**Point defects in crystals that contain arsenic: density of states near the Fermi level and maximum shift of a host atom**

The table lists density of states near the Fermi level and maximum shift of a host atom for 8 point defects in crystals that contain arsenic, all calculated with PBE in Quantum ESPRESSO.

```
crystal,crystal structure,defect,DOS within 0.4 eV of the Fermi level (states/eV per atom),max. shift of a host atom (Å)
B3AsN2,Imm2,"As-on-B antisite (3-fold site), cell of 30 atoms",0.02,0.5
GaInAsN,R3m,"Ga interstitial, −1% biaxial strain in the (0001) plane, cell of 29 atoms",0.11,0.2
SrMn2As2,P-3m1,"As-on-Mn antisite, −1.6% biaxial strain in the (0001) plane, cell of 30 atoms",0.32,0.4
Cu4SbAs,P4mm,"Sb vacancy, cell of 23 atoms",0.34,0.1
NiAs2,Pa-3,"As vacancy, cell of 23 atoms",0.38,0.3
ZrAs,P6_3/mmc,"As vacancy (site 2 of 2), cell of 31 atoms",0.43,0.1
Nb4AsP3,Cm,"P vacancy (site 2 of 3), cell of 23 atoms",0.45,0.0
BaTi2As2O,P4/mmm,"As vacancy, cell of 23 atoms",0.68,0.1
```

The maximum shift of a host atom and the density of states near the Fermi level tend to move in opposite directions: a crystal whose maximum shift of a host atom is larger usually has a lower density of states near the Fermi level. Compare the As-on-Mn antisite in SrMn2As2 with the Ga interstitial in GaInAsN: the As-on-Mn antisite in SrMn2As2 has the larger maximum shift of a host atom, 0.4 Å against 0.2 Å, and still its density of states near the Fermi level (0.32 states/eV per atom) is higher than that of the Ga interstitial in GaInAsN (0.11 states/eV per atom). Of the crystals in the table, the As-on-B antisite in B3AsN2 has the largest maximum shift of a host atom, 0.5 Å, and the P vacancy in Nb4AsP3 the smallest maximum shift of a host atom, 0.0 Å.